Crystals that contain hafnium, calculated densities of states near the Fermi level

For 12 crystals that contain hafnium we calculated the densities of states near the Fermi level with r2SCAN+rVV10 in VASP 6.6.1. The values are set out in the following table. All structures were first relaxed at the rev-vdW-DF2 level. Mean atomic mass is included for reference. It is set by the formula and is not a calculated quantity.

\begin{tabular}{lrrr}
\hline
crystal & structure & DOS within 0.2 eV of the Fermi level (states/eV per atom) & mean atomic mass (u) \\
\hline
HfCu2SnO4 & Cm & 0.19 & 61 \\
HfTeSe & P-6m2 & 0.23 & 128 \\
Hf2Si3C5 & R3m & 0.24 & 50 \\
HfMoTe3S & P3m1 & 0.26 & 115 \\
HfWTe3S & P3m1 & 0.26 & 130 \\
HfPtTe4 & P2/m & 0.27 & 147 \\
HfNbSnSe6 & P3m1 & 0.28 & 96 \\
HfSi3Ge2C2 & P3m1 & 0.32 & 54 \\
HfPbAsN & P3m1 & 0.34 & 119 \\
HfTaSe4 & P-3m1 & 0.36 & 113 \\
Hf2Ge2SnC & P3m1 & 0.46 & 105 \\
HfMoTe2Se2 & P2/m & 0.61 & 115 \\
\hline
\end{tabular}

No clear trend links mean atomic mass with density of states near the Fermi level across these crystals. At the top of the range for density of states near the Fermi level is HfMoTe2Se2, with 0.61 states/eV per atom. At the bottom is HfCu2SnO4, with 0.19 states/eV per atom. Although the mean atomic mass of HfTaSe4 (113 u) is close to that of HfMoTe2Se2 (115 u), their densities of states near the Fermi level differ markedly: 0.36 states/eV per atom against 0.61 states/eV per atom.